## Results for single layers: energy above the bulk, ionisation energy, band gap and net spin moment per atom

This table gives the energy above the bulk, ionisation energy, band gap and net spin moment per atom of 7 single layers. The values are results of calculations with r2SCAN+rVV10 in VASP.

```
crystal,energy above the bulk (J/m²),ionisation energy (eV),band gap (eV),net moment per atom (μB)
CrH2O2,0.90,2.9,1.077,0.80
VCrP2Se8,0.27,5.4,0.266,0.42
CoC2S2N2,0.26,5.2,0.215,0.14
CrSBr,0.24,6.6,1.038,1.00
NiBr2,0.23,6.6,1.751,0.67
CoCl2,0.23,6.9,1.508,1.00
CrBr3,0.21,7.0,2.165,0.75
```

Of all entries, CrH2O2 has the highest energy above the bulk (0.90 J/m²). At the other end stands CrBr3, with 0.21 J/m². Crystals with a higher ionisation energy tend to have a lower energy above the bulk. The rule is not strict. Compare VCrP2Se8 and CoC2S2N2. The ionisation energy of VCrP2Se8 is higher, at 5.4 eV against 5.2 eV. Yet its energy above the bulk is higher: 0.27 J/m² against 0.26 J/m².